Band gaps computed for crystals of space group P6_3/mmc

8 crystals of space group P6_3/mmc were calculated with LDA in Quantum ESPRESSO. The table gives their band gaps. The calculations used structures previously relaxed with PBE. Mean atomic mass needs no calculation. The formula fixes it.

\begin{tabular}{lrr}
\hline
crystal & mean atomic mass (u) & band gap (eV) \\
\hline
Ge & 73 & 0.0 \\
InCu2 & 81 & 0.0 \\
HfC & 95 & 0.0 \\
Sn & 119 & 0.0 \\
Si & 28 & 0.5 \\
CaHI & 56 & 2.5 \\
CaHBr & 40 & 3.0 \\
CaHCl & 26 & 3.4 \\
\hline
\end{tabular}

Crystals with a higher mean atomic mass mostly have a smaller band gap. CaHI and Si go against this: CaHI has the higher mean atomic mass (56 u against 28 u), yet its band gap is larger, 2.5 eV against 0.5 eV. Replacing one element by its heavier group neighbours lowers the band gap each time: CaHCl 3.4 eV, CaHBr 3.0 eV, CaHI 2.5 eV.